The table lists 8 crystals of space group Fm-3m with their longitudinal speed of sound and elastic constant C44. We calculated these values with PBEsol, using VASP 6.6.1.

\begin{tabular}{lrr}
\hline
crystal & longitudinal speed of sound (km/s) & C44 (GPa) \\
\hline
Cs2PtF6 & 2.3 & 7 \\
Cs2NaBiCl6 & 3.0 & 7 \\
K2WCl6 & 2.9 & 11 \\
Au7W & 3.4 & 36 \\
Ba2HgTeO6 & 4.6 & 42 \\
Sr6SnO8 & 5.7 & 50 \\
Y6GaInC2 & 5.6 & 62 \\
Ba2ZrSnO6 & 6.5 & 89 \\
\hline
\end{tabular}

The longitudinal speed of sound spans from 2.3 km/s for Cs2PtF6 to 6.5 km/s for Ba2ZrSnO6. We observe a positive trend between the elastic constant C44 and the longitudinal speed of sound. Exceptions may occur. K2WCl6 and Cs2NaBiCl6 run against this trend. K2WCl6 has the higher elastic constant C44 (11 GPa against 7 GPa). Yet its longitudinal speed of sound is lower (2.9 km/s against 3.0 km/s). The mean longitudinal speed of sound is 5.6 km/s over the 3 crystals that contain oxygen. It is 3.4 km/s over the remaining crystals. Calculations of this kind do not establish that each crystal can be made. Some of these crystals exist only on paper.